## Calculated Young's modulus, lattice thermal conductivity at 300 K, Poisson's ratio and longitudinal speed of sound for crystals that contain nitrogen

This table lists the Young's modulus, lattice thermal conductivity at 300 K, Poisson's ratio and longitudinal speed of sound of 9 crystals that contain nitrogen. The values were calculated with PET-OMAD-S+D3(BJ) in UPET 0.3.1.

| crystal | structure | Young's modulus (GPa) | lattice thermal conductivity at 300 K (W/(m K)) | Poisson's ratio | longitudinal speed of sound (km/s) |
|---|---|---|---|---|---|
| YSc2In2N5 | R3m | 279 | 10.73 | 0.2509 | 7.1 |
| Sc2AlIn2N5 | R3m | 299 | 8.76 | 0.2657 | 7.6 |
| YInN2 | I4_1/amd | 250 | 9.29 | 0.2544 | 6.4 |
| AlGaIn4N6 | P3m1 | 158 | 50.66 | 0.3271 | 6.0 |
| ScInN2 | I4_1/amd | 292 | 10.87 | 0.2458 | 7.2 |
| LuInN2 | I4_1/amd | 301 | 6.15 | 0.2339 | 5.7 |
| Sc2AlInN4 | C2/m | 329 | 10.57 | 0.2347 | 8.2 |
| Y2ScGaN4 | R3m | 230 | 5.94 | 0.2959 | 7.1 |
| Y3Sc2InN6 | P-3m1 | 294 | 10.54 | 0.2338 | 7.5 |

There is no obvious pattern linking the lattice thermal conductivity at 300 K to the Young's modulus in these data. Among these crystals, the lattice thermal conductivity at 300 K is highest for AlGaIn4N6, with 50.66 W/(m K). It is lowest for Y2ScGaN4, with 5.94 W/(m K).

These results do not prove that the crystals can be made. Some of the crystals exist only on paper.